With PBE in Quantum ESPRESSO, the density, elastic constant C12, mean nearest-neighbour distance and maximum atomic spin moment were calculated for 6 crystals of two elements. The table collects the results.

| crystal | structure | density (g/cm³) | C12 (GPa) | mean nearest-neighbour distance (Å) | max. spin moment of an atom (μB) |
|---|---|---|---|---|---|
| MnAu | CsCl type | 12.6 | 107 | 2.786 | 3.98 |
| Ni3Au | Cu3Au type | 12.2 | 149 | 2.615 | 0.58 |
| NiPd3 | Cu3Au type | 10.9 | 151 | 2.729 | 0.87 |
| VRu | CsCl type | 9.3 | 213 | 2.603 | 0.59 |
| Fe3Pd | Cu3Au type | 8.8 | 159 | 2.639 | 2.80 |
| FeCo | CsCl type | 8.3 | 155 | 2.464 | 2.83 |

A higher elastic constant C12 usually comes with a lower density in this table, with some exceptions. One exception is VRu: its elastic constant C12 is higher than that of FeCo (213 GPa against 155 GPa), yet its density is higher, at 9.3 g/cm³ against 8.3 g/cm³.

Densities here are usually slightly too low, because PBE gives volumes slightly larger than measured.